Here are 9 films with (010) faces. For each one the table gives the electron affinity, minimum direct gap and ionisation energy. These are calculated values, from r2SCAN+D4 runs in VASP. The geometries come from an earlier relaxation with r2SCAN.

| crystal | crystal structure | film | electron affinity (eV) | minimum direct gap (eV) | ionisation energy (eV) |
|---|---|---|---|---|---|
| Au2O3(010) | Fdd2 | 12.8 Å | 6.281 | 0.494 | 6.7 |
| Ga3Sb2As(010) | Imm2 | 19.0 Å | 4.176 | 0.583 | 4.7 |
| AlGa2As3(010) | Imm2 | 18.1 Å | 4.157 | 1.648 | 5.3 |
| CdP2(010) | Pna2_1 | 11.0 Å | 3.843 | 1.092 | 4.9 |
| AlIn2SbP2(010) | Imm2 | 4.3 Å | 3.421 | 1.247 | 4.7 |
| NaHS(010) | P2_1/m | 9.0 Å | 1.817 | 3.885 | 5.7 |
| LaCO(010) | C2/m | 7.9 Å | 1.507 | 3.373 | 4.7 |
| SrSO3(010) | P2_1/m | 10.5 Å | 1.486 | 4.536 | 6.0 |
| NaHO(010) | P2_1/m | 6.7 Å | 1.109 | 3.386 | 4.4 |

The largest minimum direct gap belongs to SrSO3(010), with 4.536 eV. The smallest minimum direct gap belongs to Au2O3(010), with 0.494 eV. Here electron affinity and minimum direct gap mostly move in opposite directions. A larger electron affinity usually comes with a smaller minimum direct gap. Compare AlGa2As3(010) and CdP2(010). AlGa2As3(010) has the larger electron affinity, 4.157 eV against 3.843 eV. But its minimum direct gap, 1.648 eV, is larger than the 1.092 eV of CdP2(010).